A table of Young's modulus, longitudinal speed of sound and density for crystals that contain phosphorus

What the table holds is the Young's modulus, longitudinal speed of sound and density of 6 crystals that contain phosphorus, and every value comes from an r2SCAN calculation run in VASP 6.6.1.

| crystal | Young's modulus (GPa) | longitudinal speed of sound (km/s) | density (g/cm³) |
|---|---|---|---|
| AlB3P4 (Amm2) | 254.0 | 10.05 | 2.7 |
| AlGa2BP2N2 (Pm) | 222.8 | 7.98 | 4.1 |
| YP (rock salt) | 154.2 | 6.33 | 4.3 |
| Ga4AsP3 (I-42m) | 136.3 | 5.96 | 4.5 |
| AlGa2P3 (I-4m2) | 135.6 | 6.76 | 3.5 |
| In4AsP3 (Pm) | 84.2 | 4.70 | 4.9 |

Nothing in the table has a density above that of In4AsP3, 4.9 g/cm³, or below that of AlB3P4, 2.7 g/cm³. Broadly, crystals with a higher density have a lower longitudinal speed of sound, though not every pair follows this.

One exception is AlGa2BP2N2 against AlGa2P3: AlGa2BP2N2 has the higher density (4.1 g/cm³ against 3.5 g/cm³), yet its longitudinal speed of sound is higher, 7.98 km/s against 6.76 km/s. The 3 crystals that contain aluminium have a mean density of 3.4 g/cm³, and the rest a mean of 4.6 g/cm³.